### Mean nearest-neighbour distance, surface energy and band gap across films with (100) faces

The mean nearest-neighbour distance, surface energy and band gap of 14 films with (100) faces were calculated with r2SCAN in the unnamed code and are gathered in the table that follows.

| crystal | crystal structure | film | mean nearest-neighbour distance (Å) | surface energy (J/m²) | band gap (eV) |
|---|---|---|---|---|---|
| CsCSN(100) | Pnma | 4.1 Å | 1.7678 | 0.12 | 4.9 |
| MgZnO2(100) | Cmmm | 11.8 Å | 1.9118 | 3.19 | 0.0 |
| Sc3Al2N5(100) | C2/m | 13.9 Å | 2.0266 | 2.00 | 1.3 |
| Ca2SnO4(100) | Pbam | 8.6 Å | 2.1233 | 1.77 | 2.1 |
| Sc3In2N5(100) | C2/m | 13.8 Å | 2.1796 | 2.61 | 0.0 |
| CoSbS(100) | Pmn2_1 | 3.6 Å | 2.2479 | 0.86 | 0.3 |
| NiPdSi2(100) | Pmn2_1 | 5.1 Å | 2.2784 | 1.56 | 0.0 |
| AlGa4As3P2(100) | I-4m2 | 5.9 Å | 2.3863 | 0.86 | 0.6 |
| Lu4S5O(100) | C2 | 14.7 Å | 2.4051 | 0.71 | 2.9 |
| NbAl5Ni2(100) | I4/mmm | 5.9 Å | 2.4656 | 1.90 | 0.0 |
| Ga2InAs3(100) | I-4m2 | 8.3 Å | 2.4739 | 0.64 | 1.2 |
| TaMo(100) | Cmmm | 6.5 Å | 2.6277 | 3.57 | 0.0 |
| SrZnAu5(100) | I-4m2 | 7.1 Å | 2.7581 | 0.87 | 0.0 |
| SrCl2(100) | Pnnm | 6.6 Å | 2.8230 | 0.29 | 5.8 |

- There is a broad tendency for the surface energy to move opposite to the band gap, so that a larger band gap mostly comes with a lower surface energy.
- Not every pair follows it, however. For Sc3Al2N5(100) the band gap is 1.3 eV and for SrZnAu5(100) it is 0.0 eV, so Sc3Al2N5(100) has the larger band gap, but its surface energy of 2.00 J/m² is higher than the 0.87 J/m² found for SrZnAu5(100).
- Another departure from the trend appears with Ca2SnO4(100) and CoSbS(100). Although the band gap of Ca2SnO4(100) is larger (2.1 eV compared with 0.3 eV for CoSbS(100)), its surface energy (1.77 J/m²) is higher than that of CoSbS(100) (0.86 J/m²).
- Averaged over the 3 crystals that contain sulfur, the surface energy is 0.56 J/m², against 1.75 J/m² for the rest.
- At 3.57 J/m², the surface energy of TaMo(100) is the highest listed, whereas that of CsCSN(100), at 0.12 J/m², is the lowest.